# Crystals that contain antimony, formation energies

This table lists the formation energies of 13 crystals that contain antimony, which I calculated with PBE+D3(BJ) in GPAW. Unlike the other columns, the mean atomic mass needs no calculation beyond the formula.

```
crystal        structure  formation energy (eV/atom)  mean atomic mass (u)
SbIF4             P4/nmm                      −1.581                 54.11
NbSbCl8             Cmmm                      −1.055                 49.83
Sb2S3               Pnma                      −0.398                 67.94
BiSb3Se2S4            Cm                      −0.361                 86.04
PdSbI             Pca2_1                      −0.330                118.36
Bi2Sb2TeSe5           Pm                      −0.310                118.39
GaGeSnSb3S8           Pm                      −0.293                 63.06
BiSbTeS2            P2/m                      −0.279                104.49
Sb2Se3              R-3m                      −0.271                 96.09
InBiSbAsTe5Se         Pm                      −0.170                123.75
InBiSb4Te9            Cm                      −0.159                130.62
AgSbP2Se6             C2                      −0.117                 76.54
WSbBr              P-6m2                       0.288                128.50
```

In this table WSbBr reaches the highest formation energy, 0.288 eV/atom, while SbIF4 has the lowest formation energy, −1.581 eV/atom. As a rule, the formation energy is higher where the mean atomic mass is higher, though not in every case. Bi2Sb2TeSe5 has a higher mean atomic mass than AgSbP2Se6 (118.39 u against 76.54 u), yet its formation energy is lower (−0.310 eV/atom against −0.117 eV/atom).